The table below lists the formation energy and minimum direct gap of 10 crystals of space group R3m, as I calculated them with r2SCAN in the unnamed code.

| crystal | formation energy (eV/atom) | minimum direct gap (eV) |
|---|---|---|
| Si2Ge2Sn | 0.101 | 0.16 |
| ZnSnSbAs | -0.145 | 0.30 |
| Al7Sb6As | -0.302 | 0.82 |
| Ga2In3As3P2 | -0.377 | 0.29 |
| AlGaIn2As4 | -0.438 | 0.44 |
| CdPb3Te2Se2 | -0.562 | 1.00 |
| Zn5Cd2Te6S | -0.564 | 0.67 |
| MoTeS | -0.593 | 1.46 |
| Al2GaB2N5 | -0.945 | 4.08 |
| MgGaInS4 | -0.956 | 1.34 |

The formation energy ranges from -0.956 eV/atom for MgGaInS4 to 0.101 eV/atom for Si2Ge2Sn. The minimum direct gap and the formation energy tend to move in opposite directions, with some exceptions. One deviation concerns Al7Sb6As and AlGaIn2As4: with 0.82 eV against 0.44 eV, Al7Sb6As has the larger minimum direct gap, yet its formation energy, -0.302 eV/atom, is higher than the -0.438 eV/atom of AlGaIn2As4.

These results say nothing about whether each crystal can be made. Some of the crystals have so far been described only on paper.